# Table of electron affinity and band gap for films that contain lead

The following table gives calculated values of electron affinity and band gap for 9 films that contain lead. All calculations used HSE06@PBE and were run in GPAW. All structures had been relaxed with PBEsol before these calculations were made.

| crystal | crystal structure | film | electron affinity (eV) | band gap (eV) |
|---|---|---|---|---|
| Pb2TeS(11-20) | P3m1 | 6.5 Å | 3.963 | 0.93 |
| Pb2P2S7(001) | C2 | 14.6 Å | 3.816 | 2.56 |
| PbSe(001) | rock salt | 15.2 Å | 3.678 | 0.97 |
| MgPbSeS(11-20) | R3m | 6.0 Å | 3.375 | 1.50 |
| Pb5TeS4(110) | I4/m | 6.7 Å | 3.180 | 1.30 |
| CdPbSeS(11-20) | R3m | 6.1 Å | 2.905 | 2.73 |
| MgPbO2(100) | P4/nmm | 6.0 Å | 2.859 | 2.61 |
| PbBrF(100) | P4/nmm | 8.3 Å | 2.831 | 4.30 |
| Pb5SeS4(010) | Immm | 5.9 Å | 2.656 | 1.98 |

A larger band gap mostly goes with a smaller electron affinity in this table. Compare Pb2P2S7(001) and Pb5TeS4(110): the band gap is 2.56 eV for Pb2P2S7(001) and 1.30 eV for Pb5TeS4(110), so Pb2P2S7(001) has the larger band gap. Its electron affinity, however, is larger: 3.816 eV against 3.180 eV.